Minimum direct gap and ionisation energy of films that contain arsenic

Here we list 12 films that contain arsenic together with their minimum direct gap and ionisation energy. The values are results of HSE06@PBE calculations that we run in GPAW. All structures come from a prior relaxation with PBEsol.

| crystal | crystal structure | film | minimum direct gap (eV) | ionisation energy (eV) |
|---|---|---|---|---|
| Al2AsP(11-20) | R3m | 9.9 Å | 2.0 | 5.9 |
| BAsO4(100) | I-4 | 4.5 Å | 4.7 | 7.7 |
| Al2SbAs(11-20) | P3m1 | 8.4 Å | 1.9 | 5.4 |
| Ga3As2P(10-10) | P6_3mc | 3.4 Å | 2.6 | 5.7 |
| Al3SbAsP(010) | Cm | 4.1 Å | 2.6 | 6.0 |
| Ga3InAs2P2(010) | Cm | 10.0 Å | 1.8 | 5.5 |
| Ga5InAs6(10-10) | P31m | 6.1 Å | 2.0 | 5.7 |
| Al2InAs2P(100) | I-4m2 | 10.1 Å | 1.8 | 5.5 |
| GaInAsP(010) | Pm | 18.3 Å | 1.6 | 5.4 |
| GaAlAs2(11-20) | P3m1 | 6.0 Å | 2.0 | 5.8 |
| Al3Ga2InAs6(010) | Cm | 6.1 Å | 1.1 | 5.6 |
| Al4GaAs5(100) | Imm2 | 4.0 Å | 2.5 | 6.0 |

The table shows a tendency for minimum direct gap and ionisation energy to rise together. One departure is seen for Al2SbAs(11-20), whose minimum direct gap of 1.9 eV is larger than the 1.1 eV of Al3Ga2InAs6(010), while its ionisation energy of 5.4 eV is lower than the 5.6 eV of Al3Ga2InAs6(010). Ga3As2P(10-10) and Al2AsP(11-20) likewise go against it. With 2.6 eV, Ga3As2P(10-10) has a larger minimum direct gap than Al2AsP(11-20) with 2.0 eV, yet the ionisation energy of Ga3As2P(10-10) (5.7 eV) is lower than that of Al2AsP(11-20) (5.9 eV).